**Crystals of space group Cc: band gap, density and volume per atom**

The table below lists the band gap, density and volume per atom of 10 crystals of space group Cc, calculated with PBE in CP2K 2026.2. Note on the columns: the mean atomic mass is obtained from the formula, not from the calculations.

| crystal | mean atomic mass (u) | band gap (eV) | density (g/cm³) | volume per atom (Å³) |
|---|---|---|---|---|
| Al2S3 | 30.03 | 2.75 | 2.24 | 22.214 |
| GaIn2Sb3 | 110.77 | 0.00 | 5.33 | 34.516 |
| Ga2SeS2 | 56.51 | 0.97 | 3.94 | 23.829 |
| Ge2SiN4 | 32.77 | 2.28 | 4.92 | 11.066 |
| ZnSnAsP | 72.50 | 0.18 | 4.81 | 25.024 |
| YPd3I2N2 | 86.25 | 0.00 | 6.14 | 23.334 |
| AlGa2Sb3 | 88.62 | 0.20 | 4.85 | 30.324 |
| LaPd3I2N2 | 92.50 | 0.00 | 6.26 | 24.533 |
| AlGa2P3 | 43.23 | 1.74 | 3.42 | 20.957 |
| ScBS2O | 27.18 | 2.12 | 3.00 | 15.049 |

At one end of the volume per atom range stands GaIn2Sb3 with 34.516 Å³. At the other end stands Ge2SiN4 with 11.066 Å³. As a rule, though not without exception, a crystal with a larger volume per atom also has a higher mean atomic mass. The trend does not hold for every pair. Al2S3 has the larger volume per atom (22.214 Å³ against 11.066 Å³), yet its mean atomic mass is lower than that of Ge2SiN4 (30.03 u against 32.77 u). For the 4 entries that contain gallium, the volume per atom averages 27.407 Å³. For all other entries it averages 20.203 Å³.